Films that contain nickel: work function, density of states near the Fermi level and net spin moment per atom

For 12 films that contain nickel, I give the work function, density of states near the Fermi level and net spin moment per atom below. These are calculated values, obtained with PBE as implemented in SIESTA 5.4.2. The crystal structures were relaxed beforehand with PBEsol.

```
crystal,crystal structure,film,work function (eV),DOS within 0.2 eV of the Fermi level (states/eV per atom),net moment per atom (μB)
Fe2NiRu(110),P4/mmm,8.4 Å,4.33,1.330,1.347
CoNiPdPt(110),P4mm,7.5 Å,4.74,1.317,0.837
MnNi(110),CsCl type,8.1 Å,4.38,0.606,2.166
Ni2Cu(100),I4/mmm,3.7 Å,4.06,1.237,0.447
MnGaNi2(100),I4/mmm,7.5 Å,4.23,0.736,1.062
Ni2Pt(001),Immm,3.9 Å,3.79,1.786,0.700
Ni6Pt(100),C2/m,10.0 Å,4.22,1.632,0.645
Mn2ZnNi(110),P4/mmm,6.1 Å,4.15,0.537,2.014
Fe2NiSi(110),F-43m,7.9 Å,4.61,0.717,1.240
Fe4Ni(100),C2/m,5.7 Å,3.74,1.017,2.364
Ni3Pd2(100),–,"7 Å, Pd at the surface",4.75,1.639,0.579
MnCoNiPd(110),Pmm2,6.3 Å,4.52,0.892,1.647
```

The net spin moment per atom and the density of states near the Fermi level tend to move in opposite directions in this table. Compare Ni2Pt(001) with Ni2Cu(100): Ni2Pt(001) has the larger net spin moment per atom (0.700 μB versus 0.447 μB), but a density of states near the Fermi level (1.786 states/eV per atom) that is higher than that of Ni2Cu(100) (1.237 states/eV per atom). Likewise, Fe4Ni(100) and Fe2NiSi(110) do not follow the pattern. The larger net spin moment per atom belongs to Fe4Ni(100) (2.364 μB vs. 1.240 μB for Fe2NiSi(110)), while the density of states near the Fermi level of Fe4Ni(100), 1.017 states/eV per atom, is higher than that of Fe2NiSi(110), 0.717 states/eV per atom. The largest net spin moment per atom in the table belongs to Fe4Ni(100), at 2.364 μB, and the smallest to Ni2Cu(100), at 0.447 μB. Averaged over the 4 crystals that contain manganese, the net spin moment per atom is 1.722 μB, against 1.020 μB for the rest.